Density and mean nearest-neighbour distance of crystals that contain zirconium

Below are 7 crystals that contain zirconium. The density and mean nearest-neighbour distance shown for them are PET-MAD-S 1.6+D3(BJ) results from UPET 0.3.1. The mean atomic mass is given by the composition. The calculations do not produce it.

| crystal | mean atomic mass (u) | density (g/cm³) | mean nearest-neighbour distance (Å) |
|---|---|---|---|
| ZrO2 (P2_1/c) | 41 | 5.83 | 2.0852 |
| ZrTiO4 (I4_1/a) | 34 | 5.28 | 1.8943 |
| ZrSeS (P3m1) | 67 | 4.66 | 2.6071 |
| ZrMo2O8 (C2/m) | 37 | 4.24 | 1.7850 |
| ZrHfBr4Cl4 (P2) | 73 | 4.05 | 2.4631 |
| ZrTiCl8 (P2) | 42 | 2.69 | 2.3237 |
| ZrSiO4 (F-43m) | 31 | 2.20 | 1.6704 |

The mean nearest-neighbour distance and the mean atomic mass tend to move together. A larger mean nearest-neighbour distance usually comes with a higher mean atomic mass. There can be exceptions. ZrTiO4 and ZrMo2O8 break the pattern. The mean nearest-neighbour distance of ZrTiO4 is larger: 1.8943 Å against 1.7850 Å. But its mean atomic mass is lower: 34 u against 37 u. In the table, ZrSeS has the largest mean nearest-neighbour distance. That value is 2.6071 Å. At the other end sits ZrSiO4, with 1.6704 Å.